Crystals that contain oxygen: calculated effective electron mass and band gap

Below, 9 crystals that contain oxygen are listed together with their effective electron mass and band gap, which were obtained from vdW-DF calculations in SIESTA. Prior to these calculations, all structures were relaxed with PBEsol.

<table>
<tr><th>crystal</th><th>structure</th><th>electron mass (mₑ)</th><th>band gap (eV)</th></tr>
<tr><td>K3Ta2NbO9</td><td>P4/mmm</td><td>0.41</td><td>1.59</td></tr>
<tr><td>In2CuAuO4</td><td>C2/m</td><td>0.52</td><td>0.31</td></tr>
<tr><td>Si3SnO8</td><td>P2/m</td><td>0.47</td><td>3.01</td></tr>
<tr><td>Mg4ZnO5</td><td>R-3m</td><td>0.39</td><td>3.79</td></tr>
<tr><td>ZnNi3O4</td><td>R-3m</td><td>1.30</td><td>1.06</td></tr>
<tr><td>Sr2ScTaO6</td><td>Amm2</td><td>0.47</td><td>1.47</td></tr>
<tr><td>LuYO3</td><td>P2/m</td><td>0.60</td><td>4.33</td></tr>
<tr><td>Li2TaSbO6</td><td>R3</td><td>0.69</td><td>3.08</td></tr>
<tr><td>MgZnSn2O6</td><td>Pm</td><td>0.18</td><td>0.58</td></tr>
</table>

The smallest effective electron mass was calculated for MgZnSn2O6 and the largest for ZnNi3O4, with values of 0.18 mₑ and 1.30 mₑ respectively. The values show no evident connection between the band gap and the effective electron mass.